# Calculated net spin moment per atom, degree of spin polarisation near the Fermi level and density of states near the Fermi level for crystals that contain cobalt

In this exercise we look at 7 crystals that contain cobalt. For each one, the net spin moment per atom, degree of spin polarisation near the Fermi level and density of states near the Fermi level were calculated with AM05, using Quantum ESPRESSO. Before these calculations, the crystal structures had been relaxed with PBEsol.

| crystal | net moment per atom (μB) | degree of spin polarisation (%) | DOS within 0.2 eV of the Fermi level (states/eV per atom) |
|---|---|---|---|
| Co2Pd (P-6m2) | 1.28 | 69 | 0.96 |
| ZrGaCo2 (Heusler) | 0.23 | 45 | 0.57 |
| Nb3Co3SiGe2 (P-62m) | 0.15 | 2 | 0.85 |
| CrGaCo2 (Heusler) | 0.76 | 94 | 1.09 |
| Hf3Co3SiGe2 (P-62m) | 0.02 | 0 | 0.70 |
| YCo5 (P6/mmm) | 1.18 | 78 | 1.51 |
| CoCu (P4/nmm) | 0.76 | 61 | 0.95 |

Now compare net spin moment per atom with degree of spin polarisation near the Fermi level. On the whole, the crystals with a larger net spin moment per atom are also the ones whose degree of spin polarisation near the Fermi level is higher. An exception appears with Co2Pd and CrGaCo2. Although Co2Pd has the larger net spin moment per atom (1.28 μB against 0.76 μB), its degree of spin polarisation near the Fermi level of 69 % is lower than the 94 % of CrGaCo2. Of all the crystals listed, Co2Pd has the largest net spin moment per atom, 1.28 μB, while Hf3Co3SiGe2 has the smallest, 0.02 μB.